Results for crystals that contain gold: mean nearest-neighbour distance and formation energy

All values in the table come from PET-OMat-S calculations in UPET 0.3.1, and they cover the mean nearest-neighbour distance and formation energy of 12 crystals that contain gold.

| crystal | structure | mean nearest-neighbour distance (Å) | formation energy (eV/atom) |
|---|---|---|---|
| Au2GeS3 | Imm2 | 2.350 | -0.0427 |
| MnBe3Au3Hg | R3 | 2.459 | 0.0303 |
| Y3Au3SeS5 | R3 | 2.590 | -1.0873 |
| Al2Au | antifluorite | 2.620 | -0.4382 |
| CoAuSn2 | R3 | 2.625 | -0.0902 |
| ScAuSi | P-6m2 | 2.631 | -0.7523 |
| CuAuPtRu | Pmm2 | 2.682 | 0.1405 |
| CuAu2Pd3Sn6 | P-3m1 | 2.741 | -0.3281 |
| In2CuAuSn4 | P-3m1 | 2.826 | -0.0135 |
| Mg2AuGe | F-43m | 2.909 | -0.1330 |
| ScHfGaAu | F-43m | 2.931 | -0.5044 |
| Rb2InAuI6 | P4/mmm | 3.168 | -0.8795 |

Looking at formation energy, CuAuPtRu comes out highest at 0.1405 eV/atom and Y3Au3SeS5 lowest at -1.0873 eV/atom. For these crystals, the formation energy does not follow the mean nearest-neighbour distance in any obvious way. On average, the formation energy is -0.0670 eV/atom for the 3 crystals that contain copper and -0.4330 eV/atom for the others. With 2.590 Å for Y3Au3SeS5 and 2.620 Å for Al2Au, the mean nearest-neighbour distance is close, but the formation energy comes out at -1.0873 eV/atom and -0.4382 eV/atom respectively. Whether all of these crystals can be made is not something these calculations tell us. Some are known only on paper.